I used Quantum ESPRESSO with LDA to calculate the work function and density of states near the Fermi level of 11 films that contain tungsten. The table collects the results. Before the calculations, the crystal structures had been relaxed with PBEsol.

```
crystal              crystal structure                     film  work function (eV)  DOS within 0.2 eV of the Fermi level (states/eV per atom)
Ni5Pt2W3(110)                        –   9 Å, Pt at the surface               5.347                                                       0.99
Nb3Pt2W3Si6Ge4(100)                  –  12 Å, Pt at the surface               5.073                                                       0.49
TaW(110)                             –   9 Å, Ta at the surface               4.973                                                       0.61
NbWSi2As2(100)                       –   8 Å, As at the surface               4.954                                                       0.52
WMo(110)                             –   9 Å, Mo at the surface               4.904                                                       0.91
TiRu2W(110)                     P4/mmm                   12.5 Å               4.825                                                       0.85
NbWSi2Ge2(100)                       –  12 Å, Ge at the surface               4.454                                                       0.57
NbWSi4(100)                          –   8 Å, Si at the surface               4.432                                                       0.58
Nb3V2W3Si6Ge4(100)                   –   12 Å, V at the surface               4.263                                                       0.68
InW(110)                             –   9 Å, In at the surface               4.212                                                       0.81
ZrWC(11-20)                       P3m1                    7.8 Å               3.621                                                       0.71
```

The work function ranges from 3.621 eV for ZrWC(11-20) to 5.347 eV for Ni5Pt2W3(110). In these data the work function shows no clear dependence on the density of states near the Fermi level.